Results for crystals that contain palladium: mean nearest-neighbour distance, maximum zone-centre phonon frequency without LO shift and Debye temperature

For 7 crystals that contain palladium, the mean nearest-neighbour distance, maximum zone-centre phonon frequency without LO shift and Debye temperature were calculated with EAM using LAMMPS 22 Jul 2025, and the results are given below.

| crystal | structure | mean nearest-neighbour distance (Å) | max. phonon at Γ, no LO shift (cm⁻¹) | elastic Debye temperature (K) |
|---|---|---|---|---|
| Co2NiPd | P-6m2 | 2.514 | 297.98 | 364.6 |
| Co2NiPd | P2_1/m | 2.515 | 285.95 | 346.2 |
| CoNi2Pd | Pmm2 | 2.540 | 277.97 | 341.6 |
| FeCoPd | Imm2 | 2.575 | 240.28 | 328.4 |
| Fe2Co2NiPd3 | P2/m | 2.584 | 266.87 | 334.1 |
| CuPd3 | I4/mmm | 2.711 | 223.91 | 291.0 |
| AgAuPd2 | Pmm2 | 2.791 | 182.18 | 228.5 |

At the upper end of the range of maximum zone-centre phonon frequency without LO shift lies Co2NiPd (P-6m2) with 297.98 cm⁻¹. At the lower end lies AgAuPd2 with 182.18 cm⁻¹. The Debye temperature follows the maximum zone-centre phonon frequency without LO shift strictly: the two orderings of the crystals are the same throughout. A mean maximum zone-centre phonon frequency without LO shift of 282.19 cm⁻¹ is obtained for the 4 crystals that contain nickel, compared with 215.46 cm⁻¹ for the others.